This table covers 6 crystals of 5 elements. Their Young's modulus and density were obtained from calculations with PBEsol in GPAW 26.7.0.

```
crystal              Young's modulus (GPa)  density (g/cm³)
MgHfZnSnO6 (R3)                      217.8             7.07
CsRbAgSbCl6 (F-43m)                   28.0             3.76
CsRbNaYCl6 (F-43m)                    28.9             3.04
ZnBeGe2As2P2 (C2)                    126.0             4.53
BaSrHfTiO6 (F-43m)                   266.7             6.89
Cu2HgSiTe3S (Cm)                      62.8             6.39
```

- Of all entries, the highest density belongs to MgHfZnSnO6 (7.07 g/cm³) and the lowest density to CsRbNaYCl6 (3.04 g/cm³).
- The Young's modulus and the density tend to rise together in this table.
- Take CsRbNaYCl6 and CsRbAgSbCl6. The Young's modulus of CsRbNaYCl6 is higher, 28.9 GPa against 28.0 GPa, but its density, 3.04 g/cm³, is lower than that of CsRbAgSbCl6, 3.76 g/cm³.